Longitudinal speed of sound and lattice parameter a of crystals of space group P4/mmm that contain silicon

Let's look at 11 crystals of space group P4/mmm that contain silicon. We use MACE with MACE-MPA-0 to calculate their longitudinal speed of sound and lattice parameter a, and the table sums them up.

| crystal | longitudinal speed of sound (km/s) | a (Å) |
|---|---|---|
| Ni2Si5 | 6.66 | 2.70 |
| Ru2SiGe | 6.61 | 2.97 |
| NbVSiC | 6.89 | 3.24 |
| TaNbSiC | 6.11 | 3.40 |
| HfTaSiC | 5.40 | 3.45 |
| ZrHfSiC | 5.96 | 3.58 |
| TiNiSi4 | 7.52 | 3.59 |
| ZrTaSi2 | 5.50 | 3.70 |
| HfNiSi2 | 5.38 | 3.95 |
| ZnFe2Co4Si | 6.43 | 4.01 |
| NiMoSi2 | 6.95 | 4.02 |

Longitudinal speed of sound goes up and down with no clear relation to lattice parameter a in these crystals. Group the 3 crystals that contain hafnium together, and their mean longitudinal speed of sound comes to 5.58 km/s. The rest come to 6.58 km/s.

ZrHfSiC and TiNiSi4 have almost the same lattice parameter a, 3.58 Å and 3.59 Å, but their longitudinal speed of sound differs clearly: 5.96 km/s against 7.52 km/s. The longitudinal speed of sound runs from 5.38 km/s for HfNiSi2 up to 7.52 km/s for TiNiSi4.